# Crystals of three elements and their transverse speed of sound, elastic constant C11, formation energy and longitudinal speed of sound

The table lists 16 crystals of three elements together with their transverse speed of sound, elastic constant C11, formation energy and longitudinal speed of sound, as calculated with MACE-MPA-0 in MACE.

```
crystal	structure	transverse speed of sound (km/s)	C11 (GPa)	formation energy (eV/atom)	longitudinal speed of sound (km/s)
HfVN2	P4/mmm	3.22	407	-1.401	6.107
V2MnSi	Heusler	1.79	188	-0.276	5.643
MnBC	P-6m2	4.75	548	-0.016	8.617
NiCu2Pt	R3m	2.39	308	-0.030	4.697
Zr2W3N5	R-3m	2.05	351	-0.670	4.951
ScAgO3	cubic perovskite	2.37	245	-0.864	5.865
CoPtMo6	Pm-3	2.62	437	-0.023	5.784
YAlO3	R-3	3.84	288	-3.317	7.466
Ta2AsP	P-6m2	3.06	296	-0.678	5.353
Si4SnC5	I-4	5.65	339	-0.031	9.364
HoScSb2	R-3m	2.39	114	-1.023	4.109
Ti3AlC2	P6_3/mmc	4.95	344	-0.818	8.111
Mg4VN4	P-43m	5.06	249	-0.452	8.708
RbBiTe2	P6_3/mmc	1.43	37	-0.651	2.513
GaInN2	R-3m	3.42	316	0.146	6.268
Hf3TiN4	Pm-3m	3.40	512	-1.801	6.258
```

None of the other crystals reaches the formation energy of GaInN2, which is 0.146 eV/atom, and none goes below that of YAlO3, which is −3.317 eV/atom. Across these crystals, the elastic constant C11 does not follow the formation energy in any obvious direction.